The 7 films that contain arsenic in the following table are characterised by their ionisation energy, band gap and electron affinity, each value being the result of a calculation with r2SCAN+D3(BJ)-ATM in the unnamed code. The crystal structures used here had been relaxed beforehand with PBE.

```
crystal,crystal structure,film,ionisation energy (eV),band gap (eV),electron affinity (eV)
In3SbAs2(110),–,"13 Å, Sb at the surface",4.8,0.55,4.2
In3As2P(110),–,"13 Å, P at the surface",5.2,0.77,4.4
InAs(110),–,"13 Å, As at the surface",5.1,0.78,4.3
Al5GaAs6(10-10),P31m,18.2 Å,5.5,1.64,3.9
Ga5As4P(11-20),R3m,4.0 Å,5.5,1.90,3.7
Ga3As2P(100),Imm2,4.0 Å,5.6,1.98,3.6
AlInAs2(11-20),R3m,4.2 Å,5.6,2.07,3.6
```

Of the crystals listed, AlInAs2(11-20) has the largest band gap, 2.07 eV, and In3SbAs2(110) the smallest, at 0.55 eV. The ionisation energy and the band gap tend to go together: where the ionisation energy is higher, the band gap is mostly larger as well. A departure from this tendency is seen for In3As2P(110) and InAs(110). Of the two, In3As2P(110) has the higher ionisation energy, 5.2 eV compared with 5.1 eV, whereas its band gap, 0.77 eV, is smaller than the 0.78 eV of InAs(110).